### Computed formation energy and lattice parameter a in crystals with the half-Heusler structure

This table summarizes calculated values of formation energy and lattice parameter a for 9 crystals with the half-Heusler structure. Each value comes from PBE, as implemented in GPAW.

```
crystal	formation energy (eV/atom)	a (Å)
VNiAs	-0.194	5.6256
MnCoTe	-0.064	5.8544
TiNiSi	-0.766	5.5774
MnCoS	-0.027	5.4462
MnCoSe	-0.024	5.6291
CoMoSi	-0.207	5.5514
RuMoSi	-0.230	5.8046
HfNiSi	-0.794	5.7944
KInSn	-0.077	7.4528
```

The lattice parameter a does not follow the formation energy in any recognizable way across these crystals. Of all entries, MnCoSe shows the highest formation energy and HfNiSi the lowest. For the 3 entries that contain nickel, the mean formation energy comes to -0.585 eV/atom. The other entries average -0.105 eV/atom. In the sequence MnCoS -0.027 eV/atom, MnCoSe -0.024 eV/atom, MnCoTe -0.064 eV/atom, where only one element changes down a group, the formation energy rises at some steps and falls at others.